This table collects calculated Young's modulus and band gap for 6 crystals of space group Pmm2. The calculations were carried out in GPAW 26.7.0 with PBE.

```
crystal,Young's modulus (GPa),band gap (eV)
Al2In2SbAsP2,81,0.54
ZnCdHg2SeS3,49,0.16
Zn2Cd2Te2SeS,50,0.49
AlGaSbP,91,0.27
MgCdSeS,46,1.59
Al4SbAs3,92,0.87
```

Of the crystals in the table, Al4SbAs3 has the highest Young's modulus (92 GPa) and MgCdSeS has the lowest Young's modulus (46 GPa). In this table there is no clear relationship between the band gap and the Young's modulus.